Band gap and mean nearest-neighbour distance in a set of crystals that contain silver

The band gap and mean nearest-neighbour distance shown below were not measured but calculated, with HSE06 in the unnamed code, for 9 crystals that contain silver.

```
crystal      structure  band gap (eV)  mean nearest-neighbour distance (Å)
CdCuAgSiS4         I-4            2.1                               2.2688
ZnAg2SnSe3S         Cm            0.8                               2.4712
CdAg2SnTe3S         P1            1.0                               2.6172
NiAgPd4Sn2        Pmmm            0.0                               2.7756
AgPN2            I-42d            3.4                               1.8288
SrAg2Ge2        I4/mmm            0.0                               2.7296
CdCuAgSiTe4        I-4            1.2                               2.6155
InAg2BS4           I-4            2.2                               2.1652
Al5Ag           P4/mmm            0.0                               2.8378
```

The band gap and the mean nearest-neighbour distance generally move in opposite directions here: where the band gap is larger, the mean nearest-neighbour distance is usually smaller. An exception can be found in CdAg2SnTe3S and ZnAg2SnSe3S. With 1.0 eV, CdAg2SnTe3S has a larger band gap than ZnAg2SnSe3S with 0.8 eV, yet its mean nearest-neighbour distance (2.6172 Å) is larger than the mean nearest-neighbour distance of ZnAg2SnSe3S (2.4712 Å). Reading down the column, we find that the mean nearest-neighbour distance is largest for Al5Ag, at 2.8378 Å, and smallest for AgPN2, at 1.8288 Å.